**Results for crystals of space group Pmm2 that contain oxygen: band gap and volume per atom**

The values of band gap and volume per atom shown here for 6 crystals of space group Pmm2 that contain oxygen were obtained from calculations with PBE, run in VASP 6.6.1.

```
crystal	band gap (eV)	volume per atom (Å³)
Ti3NbO8	0.00	17.77
KNaTaNbO6	1.88	12.93
BaZr2SnO6	2.90	15.12
LiTi2AlO6	3.02	13.34
BaZr2GeO6	3.22	14.92
BaZr2PbO6	3.32	15.11
```

The volume per atom and the band gap vary largely independently of one another across the table. Within the series BaZr2GeO6 14.92 Å³, BaZr2SnO6 15.12 Å³, BaZr2PbO6 15.11 Å³, where one element is replaced by the next one down its group, the volume per atom follows no steady direction. The largest volume per atom in the table belongs to Ti3NbO8 (17.77 Å³), the smallest to KNaTaNbO6 (12.93 Å³). The band gaps obtained with PBE are usually somewhat smaller than the measured ones.